## Bulk modulus, shear modulus, minimum optical phonon frequency and longitudinal speed of sound computed for crystals of space group R-3m that contain gallium

The table lists bulk modulus, shear modulus, minimum optical phonon frequency and longitudinal speed of sound for 14 crystals of space group R-3m that contain gallium, calculated with PET-OMAD-S in UPET.

\begin{tabular}{lrrrr}
\hline
crystal & bulk modulus (GPa) & shear modulus (GPa) & min. optical phonon at Γ (cm⁻¹) & longitudinal speed of sound (km/s) \\
\hline
LiGaO2 & 130.74 & 75.3 & 205.1 & 6.731 \\
GaAuO2 & 166.67 & 61.3 & 99.7 & 4.893 \\
Ga4C3 & 139.56 & 89.5 & 89.7 & 6.541 \\
GaInSe2 & 51.07 & 20.8 & 84.9 & 3.532 \\
GaIn3Cd2O8 & 142.28 & 39.1 & 84.7 & 5.325 \\
Sc6GaN7 & 191.53 & 129.3 & 83.9 & 8.736 \\
Mg2GaIn3O8 & 144.13 & 57.1 & 82.7 & 6.204 \\
Y2ScGaN4 & 180.21 & 71.7 & 75.3 & 6.830 \\
Mg4GaSb & 43.88 & 27.8 & 69.0 & 4.921 \\
GaAlSb2 & 60.01 & 19.0 & 69.0 & 3.740 \\
GaHgSe2 & 66.18 & 23.1 & 65.4 & 3.403 \\
GaInSb2 & 54.63 & 16.4 & 62.4 & 3.294 \\
GaInO2 & 131.69 & 77.0 & 62.3 & 5.765 \\
Zn5Ga3 & 71.50 & 19.0 & 17.2 & 3.681 \\
\hline
\end{tabular}

The highest bulk modulus belongs to Sc6GaN7, at 191.53 GPa. The lowest bulk modulus belongs to Mg4GaSb, at 43.88 GPa. Bulk modulus and longitudinal speed of sound tend to rise together. The trend does not hold for GaAuO2 and LiGaO2. GaAuO2 has the higher bulk modulus, 166.67 GPa against 130.74 GPa, but its longitudinal speed of sound is lower, 4.893 km/s against 6.731 km/s. Likewise, GaHgSe2 has a higher bulk modulus than Mg4GaSb (66.18 GPa against 43.88 GPa), and its longitudinal speed of sound (3.403 km/s) is nonetheless lower than that of Mg4GaSb (4.921 km/s).